## Indium-doped crystals, computed distance to the site's neighbours, change in volume per atom and substitution energy

The table lists the distance to the site's neighbours, change in volume per atom and substitution energy of 9 indium-doped crystals, calculated with PBE+D3(BJ) in GPAW.

```
crystal     crystal structure                      defect  mean distance to neighbours (Å)  change in volume (%)  substitution energy (eV)
NbWSe4                  P-6m2  In-doped, cell of 24 atoms                            2.698                  3.53                     3.685
TiSe2               CdI2 type  In-doped, cell of 27 atoms                            2.702                  3.18                     3.147
NbWTe2Se2               P-6m2  In-doped, cell of 24 atoms                            2.922                  2.17                     2.599
W2Mo2Se5S3               P3m1  In-doped, cell of 36 atoms                            2.714                  2.15                     4.244
HfTe2               CdI2 type  In-doped, cell of 27 atoms                            2.958                  1.87                     2.585
Ga2SeS                  P-6m2  In-doped, cell of 32 atoms                            2.592                  1.10                     0.382
BiTe                    P-3m1  In-doped, cell of 36 atoms                            3.069                 -0.66                     0.024
ZrSnS4                   P3m1  In-doped, cell of 24 atoms                            2.611                 -1.07                     0.837
GeSnS4                   P3m1  In-doped, cell of 24 atoms                            2.583                 -1.21                     0.843
```

In most cases, the substitution energy is higher where the change in volume per atom is larger. One case against the trend: for In-doped TiSe2 the change in volume per atom is 3.18 % and the substitution energy is 3.147 eV, for In-doped W2Mo2Se5S3 the change in volume per atom is 2.15 % and the substitution energy is 4.244 eV. The larger change in volume per atom here comes with the lower substitution energy.

In-doped Ga2SeS and In-doped GeSnS4 also go against the tendency. The change in volume per atom of In-doped Ga2SeS is larger (1.10 % vs. -1.21 %), but its substitution energy (0.382 eV) is lower than that of In-doped GeSnS4 (0.843 eV). Range of the substitution energy: from 0.024 eV for In-doped BiTe to 4.244 eV for In-doped W2Mo2Se5S3.

Defect energies are for neutral defects and for atoms exchanged with the pure elements.